This table contains 12 crystals of three elements. Their volume per atom, formation energy and static permittivity were not taken from experiment but calculated with PBE in VASP 6.6.1.

```
crystal   structure  volume per atom (Å³)  formation energy (eV/atom)  static relative permittivity
ScTaO4         P2/c                  12.0                       −3.20                          25.0
MgSiN2       Pna2_1                  10.8                       −1.19                           8.8
KBH4          F-43m                  12.6                       −0.39                           5.3
BaCaF4       P4/mmm                  17.0                       −3.87                          10.6
BC2N         P222_1                   5.9                       −0.17                           6.7
Ce3HfO8       Pm-3m                  12.9                       −3.43                          43.0
MgZnO2       Pmc2_1                  12.3                       −2.06                           7.7
TiGeO4       Pmn2_1                  10.2                       −2.33                         118.6
Li3AgO3    P4_2/mnm                  10.9                       −1.36                          12.9
MgZnTe2      Pmc2_1                  32.0                       −0.65                           9.7
Al2CdS4      spinel                  19.9                       −0.95                          11.6
NaAg3Cl4      P-43m                  28.3                       −0.80                           6.2
```

The formation energy and the static permittivity largely run in opposite directions: the higher the static permittivity, the lower the formation energy in most cases. One deviation is found for TiGeO4 and BaCaF4. The static permittivity is 118.6 for TiGeO4 and 10.6 for BaCaF4, while the formation energy is −2.33 eV/atom and −3.87 eV/atom, so the formation energy of TiGeO4 is higher despite its higher static permittivity. A mean static permittivity of 41.4 is obtained for the 5 crystals that contain oxygen, compared with 8.4 for the others.

It is usually found that PBE gives slightly larger volumes than measured, and therefore slightly lower densities.